Computed Fermi velocity, maximum zone-centre phonon frequency without LO shift, density and minimum optical phonon frequency of selected crystals of space group R-3m

This table collects calculated Fermi velocity, maximum zone-centre phonon frequency without LO shift, density and minimum optical phonon frequency for 7 crystals of space group R-3m. All values come from PBEsol calculations carried out in VASP.

| crystal | mean Fermi velocity (×10⁵ m/s) | max. phonon at Γ, no LO shift (cm⁻¹) | density (g/cm³) | min. optical phonon at Γ (cm⁻¹) |
|---|---|---|---|---|
| GaInP2 | 7.074 | 256.87 | 5.57 | 113 |
| Rh | 4.104 | 236.40 | 12.63 | 123 |
| ZrTiN2 | 6.879 | 551.97 | 6.56 | 179 |
| AgPt | 8.374 | 190.19 | 16.14 | 78 |
| MgTi | 2.756 | 269.39 | 3.23 | 123 |
| Al3Rh | 5.975 | 363.01 | 5.06 | 112 |
| IrPb | 4.966 | 149.87 | 17.26 | 91 |

Of the crystals listed, IrPb has the highest density, at 17.26 g/cm³, and MgTi the lowest, at 3.23 g/cm³. There is a general tendency for the density to be lower in crystals with a higher maximum zone-centre phonon frequency without LO shift. Compared with MgTi, ZrTiN2 has the higher maximum zone-centre phonon frequency without LO shift (551.97 cm⁻¹ against 269.39 cm⁻¹) and yet the higher density (6.56 g/cm³ against 3.23 g/cm³).